## Exercise: Poisson's ratio, transverse speed of sound and elastic constant C13 for crystals that contain germanium

The Poisson's ratio, transverse speed of sound and elastic constant C13 of 14 crystals that contain germanium were calculated with PBEsol. The program was the unnamed code. The results are in the table.

```
crystal    structure  Poisson's ratio  transverse speed of sound (km/s)  C13 (GPa)
SiGe            R-3m             0.22                              3.78       35.5
GePbC2          P3m1             0.22                              3.23       52.8
GeO2          P3_221             0.23                              2.39       23.0
GePb4Te5        R-3m             0.24                              1.93       35.9
GeSn        wurtzite             0.25                              2.39       23.0
BaPdSiGe2       I4mm             0.28                              2.56       60.7
Si2Ge3C         P3m1             0.28                              3.26       53.8
Fe3Ge2         P-6m2             0.30                              3.11       72.2
In2GeTe        I-42d             0.30                              1.86       33.0
Fe6Ge2B        P-62m             0.31                              3.28      148.4
SrCuPdGe2      I-4m2             0.32                              2.24       66.5
ZrGeO4      I4_1/amd             0.32                              3.96      142.4
HfCo4Ge6       I-42m             0.32                              2.70      106.2
TiTaGe2         R-3m             0.33                              2.41      125.6
```

As a rule, the elastic constant C13 is higher in the crystals whose Poisson's ratio is higher. The rule is not strict. The trend fails for GeSn and GePbC2. Their Poisson's ratio values are 0.25 and 0.22. Their elastic constant C13 values are 23.0 GPa and 52.8 GPa. The elastic constant C13 of GeSn is lower, although its Poisson's ratio is higher.